## Mean nearest-neighbour distance and bulk modulus in crystals that contain arsenic

For 7 crystals that contain arsenic, the table gives the mean nearest-neighbour distance and bulk modulus as calculated with PBE in GPAW 26.7.0.

```
crystal,structure,mean nearest-neighbour distance (Å),bulk modulus (GPa)
TaAs,rock salt,2.635,156.6
GaCo2As,P2_1,2.348,148.5
Ga3BAs4,P-43m,2.288,74.5
AlGa5As6,C222,2.491,63.5
Ga3InSbAs3,Amm2,2.567,52.5
In4As3P,P-43m,2.625,52.2
Ga3InSb2As2,Cmm2,2.596,49.8
```

The bulk modulus is highest for TaAs and lowest for Ga3InSb2As2: 156.6 GPa against 49.8 GPa. Across the table, the bulk modulus and the mean nearest-neighbour distance vary without a clear pattern between them. On average, the bulk modulus is 51.5 GPa for the 3 crystals that contain indium and 110.8 GPa for the others.